The table below gives the refractive index at 193 nm, band gap and median optical transition energy of 6 crystals of three elements, calculated with r2SCAN+rVV10 in VASP. All structures had first been relaxed with HSE06, and the calculations were made on those. The mean atomic mass in the table is not a result of the calculations. It follows directly from the formula.

| crystal | structure | refractive index at 193 nm | mean atomic mass (u) | band gap (eV) | median optical transition energy (eV) |
|---|---|---|---|---|---|
| Ca4H7F | P-43m | 1.67 | 16 | 1.5 | 7.079 |
| CaHF | half-Heusler | 1.60 | 20 | 5.1 | 9.210 |
| Ca4H3F5 | P-43m | 1.55 | 22 | 5.3 | 10.323 |
| Mg2AsP7 | P1 | 2.10 | 34 | 0.6 | 4.699 |
| MgAs2P2 | P2_1/c | 1.87 | 47 | 0.4 | 4.343 |
| MgAs3P | Pc | 1.69 | 56 | 0.3 | 4.078 |

Crystals with a larger band gap tend, on the whole, to have a lower refractive index at 193 nm. An exception can be seen in Mg2AsP7, whose band gap (0.6 eV) is larger than that of MgAs3P (0.3 eV), while its refractive index at 193 nm (2.10) is higher than that of MgAs3P (1.69). Taking separately the 3 crystals that contain calcium, I find a mean refractive index at 193 nm of 1.61, compared with 1.89 for the other crystals. In the table, Mg2AsP7 has the highest refractive index at 193 nm and Ca4H3F5 the lowest refractive index at 193 nm, with values of 2.10 and 1.55 respectively.